### Fermi velocity and density of states near the Fermi level of crystals of three elements

The following table holds 14 crystals of three elements. For each of them the Fermi velocity and density of states near the Fermi level were calculated with PBEsol, and the program used was GPAW.

| crystal | mean Fermi velocity (×10⁵ m/s) | DOS within 0.2 eV of the Fermi level (states/eV per atom) |
|---|---|---|
| HfWN2 (P-3m1) | 4.18 | 0.22 |
| LiSc2Co (Heusler) | 3.77 | 0.66 |
| TiMoH (Amm2) | 4.06 | 0.67 |
| ScCu2Pd (P4/mmm) | 3.07 | 0.84 |
| CdSnAs2 (R3m) | 4.04 | 0.19 |
| Mn2NiPt (Cmmm) | 3.87 | 0.65 |
| TiTaC2 (P-6m2) | 6.01 | 0.29 |
| TiNbAl2 (Heusler) | 3.29 | 1.01 |
| AlRhRu (P3m1) | 3.86 | 0.68 |
| Hg2PI (P3m1) | 6.36 | 0.28 |
| V2AlCu (P3m1) | 2.35 | 1.02 |
| LiTaRu2 (Heusler) | 3.96 | 0.82 |
| Fe2AsCl (P-6m2) | 1.95 | 1.01 |
| HfTiO2 (R-3m) | 4.08 | 0.62 |

As a rule of thumb, a higher density of states near the Fermi level goes with a lower Fermi velocity in this table, with some exceptions. TiTaC2 and CdSnAs2 go against the tendency. Although the density of states near the Fermi level of TiTaC2 is higher (0.29 states/eV per atom versus 0.19 states/eV per atom), its Fermi velocity is higher than that of CdSnAs2 (6.01 ×10⁵ m/s versus 4.04 ×10⁵ m/s). Likewise, LiTaRu2 has a higher density of states near the Fermi level than LiSc2Co (0.82 states/eV per atom and 0.66 states/eV per atom), while its Fermi velocity is higher: 3.96 ×10⁵ m/s for LiTaRu2 and 3.77 ×10⁵ m/s for LiSc2Co.